The table below lists density, mean nearest-neighbour distance and formation energy for 8 crystals of space group P4/m, calculated with r2SCAN in the unnamed code.

| crystal | density (g/cm³) | mean nearest-neighbour distance (Å) | formation energy (eV/atom) |
|---|---|---|---|
| HfNb5B4 | 8.8 | 2.2248 | -0.6622 |
| Ta2Al3 | 9.1 | 2.7030 | -0.2869 |
| Ti2Ga3 | 6.5 | 2.6335 | -0.5137 |
| Li2BiAsO6 | 6.0 | 1.9662 | -1.2363 |
| Zn4GaNi5 | 8.9 | 2.4579 | -0.2751 |
| Sr4Zr2HfTiO12 | 5.9 | 2.1403 | -3.5581 |
| Ta2In3 | 11.8 | 2.8828 | 0.2024 |
| Ta2Ga3 | 11.8 | 2.6324 | -0.1830 |

The density of Li2BiAsO6 (6.0 g/cm³) is close to that of Sr4Zr2HfTiO12 (5.9 g/cm³). Their formation energy values, -1.2363 eV/atom and -3.5581 eV/atom, are not. There is a positive tendency between density and formation energy. Where the density is higher, the formation energy is mostly higher too. The tendency breaks for HfNb5B4 and Ti2Ga3. Although the density of HfNb5B4 (8.8 g/cm³) is higher than that of Ti2Ga3 (6.5 g/cm³), the formation energy of HfNb5B4 (-0.6622 eV/atom) is lower than that of Ti2Ga3 (-0.5137 eV/atom). 3 of the crystals contain tantalum. Their mean density is 10.9 g/cm³, compared with 7.2 g/cm³ for the rest.